Crystals that contain chlorine: minimum optical phonon frequency and elastic constant C11

For each of 13 crystals that contain chlorine, the minimum optical phonon frequency and elastic constant C11 were calculated with PET-OMAD-S in UPET and entered in the table below.

\begin{tabular}{lrrr}
\hline
crystal & structure & min. optical phonon at Γ (cm⁻¹) & C11 (GPa) \\
\hline
Mg4PCl5 & P-62m & 63.67 & 46 \\
Cs2InAgCl6 & Fm-3m & 37.65 & 50 \\
SrCl2 & fluorite & 138.77 & 71 \\
Mg2CdBiCl3 & P4/mmm & -139.68 & 79 \\
Pb2NCl & R-3m & 51.43 & 81 \\
RbLaCl4 & R-3m & 74.77 & 83 \\
Cd4CCl4 & I4/mmm & 44.43 & 86 \\
Mg2CdSbCl3 & P4/mmm & -119.99 & 88 \\
Mg2CdPCl3 & P4/mmm & 48.54 & 103 \\
Ag4BN2Cl & P4/mmm & 27.93 & 113 \\
Au4BN2Cl & P4/mmm & 25.95 & 133 \\
Cu4BN2Cl & P4/mmm & 49.37 & 148 \\
Ni2NCl & P-4m2 & 131.92 & 154 \\
\hline
\end{tabular}

Of the crystals in the table, SrCl2 has the highest minimum optical phonon frequency, at 138.77 cm⁻¹, and Mg2CdBiCl3 the lowest, at -139.68 cm⁻¹. Between minimum optical phonon frequency and elastic constant C11 the table reveals no consistent trend. Any negative phonon frequency in the table is to be read as an imaginary frequency. It indicates that the structure is unstable in this form.